Calculated ionisation energy, electron affinity and net spin moment per atom for films with (110) faces

For 9 films with (110) faces, the ionisation energy, electron affinity and net spin moment per atom were calculated with r2SCAN using the unnamed plane-wave code, and the results are collected below.

| crystal | crystal structure | film | ionisation energy (eV) | electron affinity (eV) | net moment per atom (μB) |
|---|---|---|---|---|---|
| NiWO4(110) | P2/c | 7.1 Å | 7.72 | 6.1 | 0.33 |
| TaCrO4(110) | I4_1md | 7.0 Å | 6.83 | 5.1 | 0.50 |
| Co2As2O7(110) | C2/m | 5.0 Å | 6.38 | 5.0 | 0.55 |
| Mn2As2O7(110) | C2/m | 5.2 Å | 6.36 | 4.3 | 0.91 |
| NbVO4(110) | I4_1md | 9.4 Å | 5.67 | 5.2 | 0.33 |
| Mg5Ni2O7(110) | – | 10 Å, Ni at the surface | 5.42 | 4.8 | 0.29 |
| NiMoO4(110) | Cmcm | 14.1 Å | 5.30 | 4.1 | 0.33 |
| MgVO3(110) | Cmcm | 9.3 Å | 4.48 | 3.1 | 0.20 |
| Cs2TlMoF6(110) | Fm-3m | 10.1 Å | 3.54 | 2.2 | 0.30 |

Of all the crystals listed, Mn2As2O7(110) comes out with the largest net spin moment per atom (0.91 μB), while MgVO3(110) has the smallest (0.20 μB). Crystals with a higher ionisation energy mostly have a larger net spin moment per atom as well. NiWO4(110) and Mn2As2O7(110) go against this: NiWO4(110) has an ionisation energy of 7.72 eV and Mn2As2O7(110) one of 6.36 eV, but the net spin moment per atom is 0.33 μB for NiWO4(110) and 0.91 μB for Mn2As2O7(110), so that of NiWO4(110) is smaller. With an ionisation energy of 6.38 eV, Co2As2O7(110) is very close to Mn2As2O7(110) at 6.36 eV. In net spin moment per atom, however, the two are well apart, at 0.55 μB and 0.91 μB.